### Calculated maximum atomic spin moment and distance to the site's neighbours for cadmium-doped crystals

I ran r2SCAN calculations in VASP for 9 cadmium-doped crystals and collected their maximum atomic spin moment and distance to the site's neighbours in the table below.

```
crystal    crystal structure                      defect  max. spin moment of an atom (μB)  mean distance to neighbours (Å)
SrLiTiH6               F-43m  Cd-doped, cell of 36 atoms                             1.013                             1.96
NaHF2                   R-3m  Cd-doped, cell of 32 atoms                             0.377                             2.51
Al2SiO5                 Pnma  Cd-doped, cell of 32 atoms                             0.206                             2.17
Sc2TaNbO8                 P2  Cd-doped, cell of 24 atoms                             0.145                             2.25
CaTaAlO5                C2/c  Cd-doped, cell of 32 atoms                             0.254                             2.11
Al2InN3                 P3m1  Cd-doped, cell of 36 atoms                             0.401                             2.24
Y3InN4                  R-3m  Cd-doped, cell of 32 atoms                             0.103                             2.48
NbAu3Te4               P-43m  Cd-doped, cell of 32 atoms                             0.390                             2.80
AlCuO2              P6_3/mmc  Cd-doped, cell of 32 atoms                             0.177                             2.12
```

Within this table, the maximum atomic spin moment does not follow the distance to the site's neighbours in either direction. Cd-doped SrLiTiH6 has the largest maximum atomic spin moment in the table, at 1.013 μB, and Cd-doped Y3InN4 the smallest maximum atomic spin moment, at 0.103 μB. I split the table into the 4 crystals that contain oxygen and the remainder. The mean maximum atomic spin moment is 0.196 μB in the first group and 0.457 μB in the second.